Calculated estimated Vickers hardness, Debye temperature and mean nearest-neighbour distance of crystals that contain aluminium

The following table gives calculated estimated Vickers hardness, Debye temperature and mean nearest-neighbour distance for 12 crystals that contain aluminium. The calculations used PET-OMAD-S+D3(BJ) as implemented in UPET 0.3.1.

| crystal | estimated Vickers hardness (GPa) | elastic Debye temperature (K) | mean nearest-neighbour distance (Å) |
|---|---|---|---|
| AlGa2N3 (I-4m2) | 16 | 662.1 | 1.910 |
| AlGa2P3 (I-4m2) | 7 | 426.5 | 2.337 |
| Al2AsP (P-4m2) | 6 | 418.8 | 2.378 |
| AlGeP (P3m1) | 6 | 418.5 | 2.352 |
| Al2Ga3As2P3 (R3m) | 6 | 382.1 | 2.362 |
| Al3Ga2InAs3P3 (Cm) | 5 | 352.0 | 2.378 |
| Al3GaIn2As3P3 (Cm) | 5 | 330.6 | 2.392 |
| Al4Ga3As6N (R3m) | 4 | 280.2 | 2.317 |
| Al3InSb2As2 (C2) | 4 | 277.7 | 2.510 |
| AlGaIn3As5 (Cm) | 4 | 258.1 | 2.486 |
| Al2In5SbAs6 (Imm2) | 4 | 242.7 | 2.565 |
| AlIn2SbAs2 (Imm2) | 4 | 239.6 | 2.569 |

The Debye temperature and the estimated Vickers hardness tend to rise together in this table. The Debye temperature ranges from 239.6 K for AlIn2SbAs2 to 662.1 K for AlGa2N3. Averaged over the 9 crystals that contain arsenic, the Debye temperature is 309.1 K, compared with 502.4 K for the remaining entries.